Calculation setup: PBE, code GPAW 26.7.0. The table gives degree of spin polarisation near the Fermi level and maximum atomic spin moment for 9 crystals of three elements. Mean atomic mass comes from the formula alone, not from the calculations.

| crystal | mean atomic mass (u) | degree of spin polarisation (%) | max. spin moment of an atom (μB) |
|---|---|---|---|
| CaFeO2 (P4/mmm) | 31.98 | 66.88 | 2.81 |
| NbCr2C3 (P-3m1) | 38.82 | 37.45 | 1.54 |
| Fe4Si3Ge (R3) | 47.53 | 36.71 | 0.97 |
| Al2Ga3Fe5 (C2/m) | 54.24 | 63.69 | 1.80 |
| VWS4 (Cmmm) | 60.50 | 14.57 | 0.40 |
| VFe2Sn (Ama2) | 70.34 | 27.66 | 2.21 |
| RuPbO3 (cubic perovskite) | 71.25 | 12.38 | 1.25 |
| VCu2Sn (Ama2) | 74.19 | 19.55 | 0.58 |
| BaCo2As2 (I4/mmm) | 81.01 | 25.99 | 0.49 |

As degree of spin polarisation near the Fermi level goes up, mean atomic mass mostly goes down: entries with a higher degree of spin polarisation near the Fermi level usually show a lower mean atomic mass. BaCo2As2 and VWS4 do not fit the tendency. The degree of spin polarisation near the Fermi level of BaCo2As2 is higher (25.99 % against 14.57 %), while its mean atomic mass is higher (81.01 u against 60.50 u). Mean degree of spin polarisation near the Fermi level: 48.73 % for the 4 crystals that contain iron, 21.99 % for the remaining ones.